Values of mean nearest-neighbour distance, band gap and net spin moment per atom in films with (11-20) faces

For 6 films with (11-20) faces, the mean nearest-neighbour distance, band gap and net spin moment per atom given below were calculated with PBEsol using VASP 6.6.1.

```
crystal,crystal structure,film,mean nearest-neighbour distance (Å),band gap (eV),net moment per atom (μB)
FePt(11-20),R-3m,4.0 Å,2.516,0.00,1.720
CrCdSe2(11-20),R3m,6.2 Å,2.475,0.00,1.000
NiPd(11-20),WC type,9.3 Å,2.458,0.00,0.552
FeNiAs2(11-20),–,"7 Å, Fe at the surface",2.340,0.00,0.334
EuZn2AsP(11-20),P3m1,6.1 Å,2.502,0.00,1.400
AlCo(11-20),WC type,4.1 Å,2.356,0.00,0.388
```

Ordered by net spin moment per atom, the crystals stand in exactly the same sequence as when ordered by mean nearest-neighbour distance. The mean nearest-neighbour distance is largest for FePt(11-20), with 2.516 Å, and smallest for FeNiAs2(11-20), with 2.340 Å.